## Films that contain oxygen: calculated mean nearest-neighbour distance and band gap

We calculated the mean nearest-neighbour distance and band gap of 9 films that contain oxygen with PBEsol in Quantum ESPRESSO. The results are collected in the table below.

| crystal | crystal structure | film | mean nearest-neighbour distance (Å) | band gap (eV) |
|---|---|---|---|---|
| Cd4HgO5(001) | I4/m | 7.1 Å | 2.322 | 0.0 |
| Zn2SO(110) | P4/mmm | 7.1 Å | 2.180 | 0.5 |
| BaSrCuO3(001) | – | 13 Å, Sr at the surface | 2.154 | 0.0 |
| PbO2(110) | rutile | 14.1 Å | 2.140 | 0.0 |
| Ti5S2O8(001) | – | 12 Å, S at the surface | 1.978 | 0.9 |
| ZnCoSO(11-20) | P3m1 | 5.2 Å | 1.973 | 0.0 |
| NaLiAl2O4(010) | C2/m | 7.1 Å | 1.906 | 3.1 |
| Ti2N2O(010) | Cc | 5.1 Å | 1.863 | 1.7 |
| Al2O3(0001) | P3_121 | 8.3 Å | 1.711 | 3.5 |

The mean nearest-neighbour distance and the band gap tend to move in opposite directions: a larger mean nearest-neighbour distance usually goes with a smaller band gap. Zn2SO(110) and ZnCoSO(11-20) do not follow this tendency. Zn2SO(110) has the larger mean nearest-neighbour distance (2.180 Å against 1.973 Å), but its band gap is larger (0.5 eV against 0.0 eV).